**Calculated density, band gap and mean nearest-neighbour distance of crystals with the zinc-blende structure**

We ran OFR2 calculations in VASP for 6 crystals with the zinc-blende structure. The table gives the resulting density, band gap and mean nearest-neighbour distance for each of them.

```
crystal	density (g/cm³)	band gap (eV)	mean nearest-neighbour distance (Å)
MgSe	3.339	2.976	2.5549
MgTe	3.836	2.812	2.7744
CdTe	5.821	0.954	2.8120
CdSe	5.635	0.750	2.6360
SiGe	3.960	0.665	2.3937
InSb	5.714	0.000	2.8159
```

Sorting the table by density shows that the mean nearest-neighbour distance mostly increases along with it, in the sense that a higher density tends to go with a larger mean nearest-neighbour distance. An exception to this trend shows up with CdTe and InSb. Although CdTe has the higher density of the two (5.821 g/cm³ against 5.714 g/cm³), its mean nearest-neighbour distance is smaller, at 2.8120 Å against 2.8159 Å.